### The Fermi velocity and density of states near the Fermi level of crystals that contain indium

We look at the Fermi velocity and density of states near the Fermi level of 13 crystals that contain indium. The numbers are calculated, not measured. The method is PBE, and the program is FLEUR MaX-R8.1. The atomic positions and cells had already been relaxed with r2SCAN. The mean atomic mass follows from the formula, not from the calculations.

| crystal | structure | mean Fermi velocity (×10⁵ m/s) | DOS within 0.2 eV of the Fermi level (states/eV per atom) | mean atomic mass (u) |
|---|---|---|---|---|
| Zn3In | I4/mmm | 15.38 | 0.30 | 78 |
| InAg | WC type | 11.22 | 0.29 | 111 |
| InAgBi | Imm2 | 9.29 | 0.44 | 144 |
| In2SbN | P-4m2 | 4.68 | 0.42 | 91 |
| InCu | Imma | 10.32 | 0.29 | 89 |
| MgInAg2 | Heusler | 14.02 | 0.21 | 89 |
| InP | WC type | 8.43 | 0.48 | 73 |
| InAuPdSb | F-43m | 5.09 | 0.79 | 135 |
| InCuAg2 | P3m1 | 10.34 | 0.29 | 99 |
| InAuTeSe | R3m | 6.47 | 0.56 | 130 |
| InS | zinc blende | 4.62 | 0.58 | 73 |
| InAg2Au | P3m1 | 10.86 | 0.23 | 132 |
| InCuAg | I4mm | 11.81 | 0.25 | 95 |

The range of the density of states near the Fermi level runs from 0.21 states/eV per atom for MgInAg2 to 0.79 states/eV per atom for InAuPdSb. A higher Fermi velocity usually means a lower density of states near the Fermi level in this table. The link is a tendency, not an exact one. One exception is Zn3In against InAg2Au. Zn3In has the higher Fermi velocity (15.38 ×10⁵ m/s against 10.86 ×10⁵ m/s). Yet its density of states near the Fermi level is higher: 0.30 states/eV per atom against 0.23 states/eV per atom. The mean density of states near the Fermi level is 0.28 states/eV per atom for the 6 crystals that contain silver. It is 0.49 states/eV per atom for the others.